The table lists minimum optical phonon frequency, bulk modulus, Young's modulus and longitudinal speed of sound for 9 crystals of three elements, calculated with MACE-MPA-0+D3(BJ) in MACE 0.3.16.

| crystal | structure | min. optical phonon at Γ (cm⁻¹) | bulk modulus (GPa) | Young's modulus (GPa) | longitudinal speed of sound (km/s) |
|---|---|---|---|---|---|
| HfTeO4 | Cmmm | −214.5 | 183.56 | 161.1 | 5.88 |
| Mg2Ge3O8 | C2/m | 160.0 | 142.48 | 143.0 | 6.68 |
| TiSiO4 | I4_1md | 153.8 | 257.52 | 362.1 | 10.29 |
| Ce3TiO8 | C2/m | −214.7 | 203.50 | 147.6 | 6.41 |
| ZnSiO3 | Amm2 | 72.0 | 103.64 | 117.0 | 6.78 |
| Zr3Si3N8 | R3 | 123.3 | 145.73 | 182.0 | 7.05 |
| Al6GaP7 | Cm | 86.0 | 99.16 | 113.1 | 7.71 |
| Sr4Sb2O | I4/mmm | 64.8 | 44.40 | 71.3 | 4.13 |
| GaIn4As5 | R3m | 30.1 | 57.71 | 56.5 | 3.98 |

- Of all entries, TiSiO4 reaches the highest Young's modulus, 362.1 GPa, while GaIn4As5 has the lowest Young's modulus, 56.5 GPa.
- Crystals with a higher bulk modulus tend to have a higher Young's modulus.
- The tendency fails for Ce3TiO8 compared with Zr3Si3N8. Its bulk modulus is higher (203.50 GPa against 145.73 GPa), but its Young's modulus is lower (147.6 GPa against 182.0 GPa).

The table lists imaginary phonon frequencies as negative numbers. Any such value means the structure is unstable in this form.